Table of formation energy, density and volume per atom for crystals of space group P-62m

The table covers 11 crystals of space group P-62m. Each row gives the formation energy, density and volume per atom as calculated with r2SCAN+rVV10 in VASP.

```
crystal      formation energy (eV/atom)  density (g/cm³)  volume per atom (Å³)
GaPN2                              0.09              4.5                  11.8
GaInN2                             0.06              5.2                  16.9
GaBN2                             -0.69              4.0                  11.2
ScCuGe                            -0.72              6.2                  16.1
ScNiGe                            -0.82              6.4                  15.3
Nb3Au2TeS6                        -0.94              7.1                  19.2
Ti3Pt3Si2Ge                       -0.97             10.5                  15.1
ScBN2                             -1.04              3.2                  10.7
ScRhGe                            -1.07              7.5                  16.4
AlBN2                             -1.12              2.5                  11.1
Sc5GaN6                           -1.84              4.0                  13.0
```

There is a tendency for the density to be higher where the volume per atom is larger. Compare GaInN2 with Ti3Pt3Si2Ge: at 16.9 Å³ against 15.1 Å³, the volume per atom of GaInN2 is larger, while its density of 5.2 g/cm³ is lower than the 10.5 g/cm³ of Ti3Pt3Si2Ge. Mean atomic mass in u divided by volume per atom in Å³, times 1.6605, gives the density in g/cm³.